## Single layers that contain sulfur: density of states near the Fermi level, work function and net spin moment per atom

The table below lists the density of states near the Fermi level, work function and net spin moment per atom of 8 single layers that contain sulfur, calculated with PBEsol in the unnamed plane-wave code.

```
crystal    DOS within 0.2 eV of the Fermi level (states/eV per atom)  work function (eV)  net moment per atom (μB)
LaNdS6                                                           0.6                 6.1                     0.349
ZrVS4                                                            0.5                 5.8                     0.157
ZrTiVS6                                                          0.5                 5.7                     0.071
HfTiVS6                                                          0.5                 5.8                     0.096
HfVS4                                                            0.5                 5.8                     0.169
Hf2TiMoS8                                                        0.5                 5.8                     0.061
CrNiS2Br2                                                        0.4                 5.6                     0.458
MnCrS2Br2                                                        0.4                 5.2                     1.149
```

The work function ranges from 5.2 eV for MnCrS2Br2 up to 6.1 eV for LaNdS6. A higher density of states near the Fermi level tends to come with a larger work function in this table.